The table below summarises the surface energy, ionisation energy and minimum direct gap of 10 films with (11-20) faces. All values were obtained from r2SCAN calculations performed in VASP.

| crystal | crystal structure | film | surface energy (J/m²) | ionisation energy (eV) | minimum direct gap (eV) |
|---|---|---|---|---|---|
| In3P2N(11-20) | P3m1 | 5.9 Å | 0.7 | 5.2 | 0.95 |
| ZnCdO2(11-20) | R3m | 5.1 Å | 0.9 | 5.7 | 1.32 |
| InSb(11-20) | wurtzite | 4.7 Å | 0.4 | 5.2 | 1.61 |
| AlGa4As5(11-20) | R3m | 8.1 Å | 0.7 | 5.3 | 1.75 |
| AlP(11-20) | wurtzite | 15.4 Å | 1.0 | 5.9 | 2.24 |
| Zn2TeS(11-20) | R3m | 6.1 Å | 0.3 | 5.8 | 2.36 |
| ScInO3(11-20) | P3m1 | 11.8 Å | 1.4 | 5.4 | 2.65 |
| Zn2TeSe(11-20) | R3m | 4.1 Å | 0.3 | 5.8 | 2.89 |
| MgZn4SeS4(11-20) | R3m | 7.7 Å | 0.5 | 6.2 | 2.98 |
| RbAsF6(11-20) | R-3 | 7.6 Å | 0.1 | 10.0 | 6.62 |

A higher ionisation energy is, for the most part, accompanied by a larger minimum direct gap. One exception is ZnCdO2(11-20) relative to AlGa4As5(11-20). The ionisation energy is 5.7 eV for ZnCdO2(11-20) and 5.3 eV for AlGa4As5(11-20), but the minimum direct gap of ZnCdO2(11-20), 1.32 eV, is smaller than the 1.75 eV of AlGa4As5(11-20).